# Crystals that contain tin: mean nearest-neighbour distance, density and minimum direct gap

The mean nearest-neighbour distance, density and minimum direct gap given here for 6 crystals that contain tin are computed values. They come from vdW-DF-cx calculations carried out with SIESTA 5.4.2. The mean atomic mass is given for reference. It is obtained from the formula, not from the calculations.

| crystal | mean nearest-neighbour distance (Å) | density (g/cm³) | minimum direct gap (eV) | mean atomic mass (u) |
|---|---|---|---|---|
| Rb2SnCl6 (Fm-3m) | 2.73 | 3.235 | 2.03 | 55.8 |
| Si3SnC4 (P3m1) | 1.92 | 4.355 | 2.54 | 31.4 |
| SnF4 (C2/c) | 2.06 | 5.603 | 2.08 | 38.9 |
| Sr2TiSnO6 (P4/mmm) | 2.13 | 5.678 | 3.07 | 43.8 |
| CaSn3O4 (Cm) | 2.21 | 5.691 | 1.13 | 57.5 |
| SnPbO3 (Amm2) | 2.13 | 8.684 | 1.60 | 74.8 |

Of all crystals listed, Sr2TiSnO6 has the largest minimum direct gap (3.07 eV). CaSn3O4 has the smallest minimum direct gap (1.13 eV). Crystals with a higher mean atomic mass tend to have a smaller minimum direct gap. The trend is not strict. An example against the trend is Sr2TiSnO6. Its mean atomic mass of 43.8 u exceeds the 31.4 u of Si3SnC4. Its minimum direct gap of 3.07 eV is nonetheless larger than that of Si3SnC4, which is 2.54 eV.